# A table of crystals that contain tin with their minimum optical phonon frequency, static permittivity, maximum zone-centre phonon frequency without LO shift and refractive index

We calculated the minimum optical phonon frequency, static permittivity, maximum zone-centre phonon frequency without LO shift and refractive index of 14 crystals that contain tin with PBE in VASP 6.6.1, and the table collects the results.

```
crystal,structure,min. optical phonon at Γ (cm⁻¹),static relative permittivity,"max. phonon at Γ, no LO shift (cm⁻¹)",long-wavelength refractive index
Ba2SnO4,I4/mmm,84.2,20,554,2.087
Li2SnN2,P-3m1,240.1,18,557,2.531
HfSnO4,P2_1/m,66.6,20,664,2.204
SiSnC2,P-4m2,230.8,12,690,2.925
SnO2,I4_1/amd,141.6,10,698,2.076
TiGe2SnO6,R3m,65.1,32,746,2.407
TiSnO4,Pnc2,143.1,23,752,2.365
HfSnO4,I4_1md,73.3,19,753,2.145
Mg4SiSnO8,F-43m,160.6,10,757,1.840
GeSnO4,I-4,120.2,6,818,1.710
SiSnN2O,Cc,114.3,8,931,2.019
SnSiO4,C222_1,55.1,5,1023,1.648
Si2SnO6,C2,101.2,6,1057,1.659
SnSiO4,Cc,79.1,5,1085,1.544
```

A higher maximum zone-centre phonon frequency without LO shift tends to go with a lower refractive index in this table. For TiGe2SnO6 and Ba2SnO4, the maximum zone-centre phonon frequency without LO shift is 746 cm⁻¹ and 554 cm⁻¹, and the refractive index is 2.407 and 2.087. Here the crystal with the higher maximum zone-centre phonon frequency without LO shift has the higher refractive index, against the tendency.